The following table gives the degree of spin polarisation near the Fermi level, maximum atomic spin moment and Fermi velocity of 10 crystals that contain manganese. The values are results of LDA calculations carried out in GPAW 26.7.0. Geometries were taken from a prior relaxation with PBE. The column of mean atomic mass derives from the formula alone, not from the calculations.

```
crystal	degree of spin polarisation (%)	max. spin moment of an atom (μB)	mean atomic mass (u)	mean Fermi velocity (×10⁵ m/s)
MnCoNi (P3m1)	20.58	2.0	58	1.8
MnFe3 (P4/mmm)	47.81	2.1	56	2.4
MnAlInCu (P4mm)	1.91	2.5	65	4.0
MnCoNiPt (Pmmm)	13.31	2.9	92	2.3
Mn2ZnPt (P4mm)	60.37	3.0	93	2.7
TiMnSb2 (P-3m1)	5.88	3.1	87	3.0
MnPtSn (half-Heusler)	22.66	3.6	123	4.8
MnPt3 (Cu3Au type)	29.41	3.6	160	3.6
MnPtAs (half-Heusler)	83.98	3.7	108	6.1
MnCuSe2 (P3m1)	59.15	3.8	69	3.6
```

On the whole, the Fermi velocity is higher where the maximum atomic spin moment is larger. A departure from this is found for TiMnSb2 and MnAlInCu. Although the maximum atomic spin moment of TiMnSb2 is larger (3.1 μB versus 2.5 μB), its Fermi velocity is lower (3.0 ×10⁵ m/s versus 4.0 ×10⁵ m/s). Another exception is found for MnCuSe2 and MnPtSn. The maximum atomic spin moment of MnCuSe2 (3.8 μB) is larger than that of MnPtSn (3.6 μB), whereas the Fermi velocity of MnCuSe2, at 3.6 ×10⁵ m/s, is lower than the 4.8 ×10⁵ m/s obtained for MnPtSn.